Values of mean nearest-neighbour distance and density for crystals that contain niobium

Each row holds one of 10 crystals that contain niobium. The columns give mean nearest-neighbour distance and density. The values come from calculations with PBEsol in VASP 6.6.1.

```
crystal             mean nearest-neighbour distance (Å)  density (g/cm³)
TaNb2W3 (C2/m)                                   2.7404            15.41
Ta3NbN4 (Pmm2)                                   2.1921            13.74
Nb3Ag4 (I4/mmm)                                  2.7758             9.84
NbN (I4_1md)                                     2.2053             8.33
Nb4C3 (R3m)                                      2.1825             7.92
TiNb3CN3 (R3m)                                   2.1516             7.62
TaNb2GeO8 (Pmm2)                                 2.0459             7.48
Ba2ZrNbO6 (P4/mmm)                               2.2230             6.51
TaNbAg2O6 (C2)                                   1.9816             6.06
RbKNb2O6 (Amm2)                                  2.0991             5.15
```

At 2.7758 Å, Nb3Ag4 has the largest mean nearest-neighbour distance in the table. At the other end stands TaNbAg2O6, with 1.9816 Å. Crystals with a larger mean nearest-neighbour distance mostly have a higher density as well. The rule has exceptions. One exception is Ba2ZrNbO6. Its mean nearest-neighbour distance of 2.2230 Å exceeds the 2.1825 Å of Nb4C3. Its density, 6.51 g/cm³, is nevertheless lower than the 7.92 g/cm³ of Nb4C3. The mean nearest-neighbour distance hardly separates Ta3NbN4 (2.1921 Å) from NbN (2.2053 Å). The density does, at 13.74 g/cm³ against 8.33 g/cm³.